# Bulk modulus, band gap and lattice parameter c across crystals of space group P-3

Here are 6 crystals of space group P-3, each with its bulk modulus, band gap and lattice parameter c. The numbers come from calculations with PBE, run in VASP.

```
crystal      bulk modulus (GPa)  band gap (eV)  c (Å)
Li2MgPbP2O8                  90            4.8  7.046
BaNa2MgN2O8                  69            4.4  7.397
TiTl2As2S6                   27            0.9  7.416
SrLi2MgP2O8                  89            5.7  6.998
Tl2SnAs2S6                   24            1.0  7.499
HfTl2As2S6                   27            1.6  7.471
```

Li2MgPbP2O8 has the highest bulk modulus in the table. The lowest belongs to Tl2SnAs2S6. In most cases, the crystals with the higher bulk modulus show the smaller lattice parameter c.

Li2MgPbP2O8 and SrLi2MgP2O8 break the pattern. The bulk modulus of Li2MgPbP2O8, 90 GPa, is higher than the 89 GPa of SrLi2MgP2O8. Even so, its lattice parameter c is larger: 7.046 Å against 6.998 Å. Crystals that contain sulfur number 3 here. They have a mean bulk modulus of 26 GPa, while the others have one of 83 GPa.